**A look at volume per atom and density in crystals that contain rhenium**

For 7 crystals that contain rhenium, we calculated the volume per atom and density. The calculations used LDA and were carried out in VASP. The mean atomic mass needs no simulation. Each formula determines it.

```json
[
  {"crystal": "Zn3Re", "structure": "Cu3Au type", "volume per atom (Å³)": 13.20, "mean atomic mass (u)": 95.6, "density (g/cm³)": 12.03},
  {"crystal": "ZnRe", "structure": "P4/mmm", "volume per atom (Å³)": 13.70, "mean atomic mass (u)": 125.8, "density (g/cm³)": 15.25},
  {"crystal": "Pd3Re", "structure": "Cu3Au type", "volume per atom (Å³)": 14.10, "mean atomic mass (u)": 126.4, "density (g/cm³)": 14.88},
  {"crystal": "Re2C", "structure": "P6_3/mmc", "volume per atom (Å³)": 11.31, "mean atomic mass (u)": 128.1, "density (g/cm³)": 18.81},
  {"crystal": "MgRe3", "structure": "Fm-3m", "volume per atom (Å³)": 14.41, "mean atomic mass (u)": 145.7, "density (g/cm³)": 16.79},
  {"crystal": "ZnRe2", "structure": "fluorite", "volume per atom (Å³)": 15.36, "mean atomic mass (u)": 145.9, "density (g/cm³)": 15.78},
  {"crystal": "HfRe3", "structure": "Cu3Au type", "volume per atom (Å³)": 15.57, "mean atomic mass (u)": 184.3, "density (g/cm³)": 19.65}
]
```

HfRe3 has the largest volume per atom in the table. The smallest belongs to Re2C. There is a clear tendency here. The mean atomic mass is usually higher when the volume per atom is larger. Compare ZnRe with Re2C. The volume per atom is 13.70 Å³ for ZnRe and 11.31 Å³ for Re2C. The mean atomic mass is 125.8 u for ZnRe and 128.1 u for Re2C. So ZnRe has the larger volume per atom but the lower mean atomic mass.